Computed Young's modulus, bulk modulus and effective electron mass for a set of crystals of three elements

We calculated the Young's modulus, bulk modulus and effective electron mass of 12 crystals of three elements with PBE+D3(BJ), using VASP, and collect the results in the table below.

| crystal | structure | Young's modulus (GPa) | bulk modulus (GPa) | electron mass (mₑ) |
|---|---|---|---|---|
| CdH2O2 | P-3m1 | 61.4 | 49 | 0.31 |
| ZrIN | Pmmn | 67.0 | 40 | 0.41 |
| Bi4Se3S3 | P2/m | 57.8 | 37 | 0.15 |
| Hf2Se3S | P-3m1 | 65.3 | 37 | 0.39 |
| TiPI | P3m1 | 67.6 | 37 | 0.78 |
| Sn3SeS5 | P3m1 | 55.8 | 35 | 0.37 |
| Al2SeS | P6_3mc | 48.9 | 33 | 0.49 |
| GaIn3S4 | P3m1 | 45.1 | 31 | 0.16 |
| AlCuI4 | C2/m | 27.4 | 20 | 0.59 |
| Mg2IBr3 | P3m1 | 29.5 | 20 | 0.29 |
| LiBiI4 | C2/m | 21.4 | 15 | 0.41 |
| GaAuBr4 | C2/m | 18.8 | 14 | 0.50 |

With an effective electron mass of 0.78 mₑ, TiPI stands at the upper end of the range, while Bi4Se3S3, at 0.15 mₑ, marks the lower end. The bulk modulus and the effective electron mass vary largely independently of one another in the present data. The mean effective electron mass is 0.31 mₑ among the 5 crystals that contain sulfur and 0.47 mₑ among the remaining ones.